Films with (100) faces: mean nearest-neighbour distance and surface energy

Each row is one of 12 films with (100) faces. The columns give the mean nearest-neighbour distance and surface energy. These are calculated values, obtained with PBEsol in the unnamed code.

```
crystal,crystal structure,film,mean nearest-neighbour distance (Å),surface energy (J/m²)
ZnBeGeSnP4(100),I-4,5.4 Å,2.246,0.96
PdSe2(100),Pa-3,12.6 Å,2.458,0.35
In2CuAsSe2(100),I-4m2,6.3 Å,2.487,0.53
CaZnNiP2(100),I-4m2,3.9 Å,2.351,0.90
Co3B(100),Pnma,7.6 Å,1.984,3.23
Al4CuRu(100),I422,8.9 Å,2.501,1.86
Zr2WSi2(100),P4/mbm,13.3 Å,2.561,2.74
Cu2GeS3(100),Imm2,9.4 Å,2.216,0.42
ZrPtSi2(100),Pmn2_1,8.1 Å,2.526,1.39
ThRu2Ge2(100),I4/mmm,8.5 Å,2.548,2.04
NiPdSi2(100),Pmn2_1,8.5 Å,2.293,1.82
Ni4Mo(100),I4/m,8.5 Å,2.426,3.20
```

Knowing the surface energy of a crystal here does not help predict its mean nearest-neighbour distance. Zr2WSi2(100) has the largest mean nearest-neighbour distance in the table, 2.561 Å. Co3B(100) has the smallest mean nearest-neighbour distance, 1.984 Å. Co3B(100) and Ni4Mo(100) are close in surface energy, with 3.23 J/m² and 3.20 J/m². Still, their values of mean nearest-neighbour distance are far apart, 1.984 Å and 2.426 Å.